Below are calculated values for 9 crystals that contain tantalum. The table gives the elastic constant C44 and transverse speed of sound, computed with PBEsol in the unnamed code. The calculations do not give the mean atomic mass. It is derived from the formula of each crystal.

```
crystal	structure	C44 (GPa)	transverse speed of sound (km/s)	mean atomic mass (u)
Ta2VC3	P-3m1	253	4.25	74.8
TaAl10W	P312	98	4.06	52.9
KBaTa2O6	Fm-3m	93	3.78	63.4
Li7TaO6	R3	78	3.78	23.3
TaAlO4	I4_1/amd	89	3.72	45.3
Ta4WMo5	P4/mmm	85	2.72	138.7
TaPt2Mo5	P-4m2	65	2.65	131.4
TaCu	CsCl type	75	1.75	122.2
Ti2Ta3	I4/mmm	33	1.54	127.7
```

Of all crystals in the table, Ta2VC3 has the highest transverse speed of sound and Ti2Ta3 the lowest. The transverse speed of sound and the elastic constant C44 tend to rise together. A higher transverse speed of sound usually comes with a higher elastic constant C44.

Li7TaO6 and TaAlO4 go against this. Li7TaO6 has a higher transverse speed of sound (3.78 km/s against 3.72 km/s), yet its elastic constant C44 is lower (78 GPa against 89 GPa). The 3 crystals that contain oxygen have a mean transverse speed of sound of 3.76 km/s. The others have a mean of 2.83 km/s.